The table below lists the density and volume per atom of 15 crystals that contain silicon, calculated with PBE in VASP. Keep in mind that the mean atomic mass is given by the formula. It is not an output of the calculations.

```
crystal,density (g/cm³),volume per atom (Å³),mean atomic mass (u)
Si3C2 (P-3m1),3.211,11.2,22
NiSi (Pnma),5.886,12.2,43
Si3C (P-4m2),2.684,14.9,24
Al2CdSi2 (P6/mmm),2.339,31.6,45
SiSe4 (I-43m),4.531,25.2,69
Si5P3 (P-3m1),2.148,22.5,29
KSi3 (I-4m2),2.295,22.3,31
HfWSi3 (C222),7.555,19.6,89
WSiGe4 (F-43m),7.830,17.8,84
MgSi3N (Pm-3m),2.835,14.4,25
Si2P3 (R-3m),2.890,17.1,30
Si4C (P6/mmm),2.546,16.2,25
SiB6 (Cmmm),2.700,8.2,13
SiPb (rock salt),7.767,25.1,118
SiF2 (fluorite),2.734,13.4,22
```

The volume per atom ranges from 8.2 Å³ for SiB6 to 31.6 Å³ for Al2CdSi2. On the whole, the volume per atom rises with the mean atomic mass: where the mean atomic mass is higher, the volume per atom is mostly larger too. NiSi and Si4C go against this tendency. The mean atomic mass is 43 u for NiSi and 25 u for Si4C, so it is higher for NiSi, but the volume per atom of NiSi is smaller: 12.2 Å³ compared with 16.2 Å³.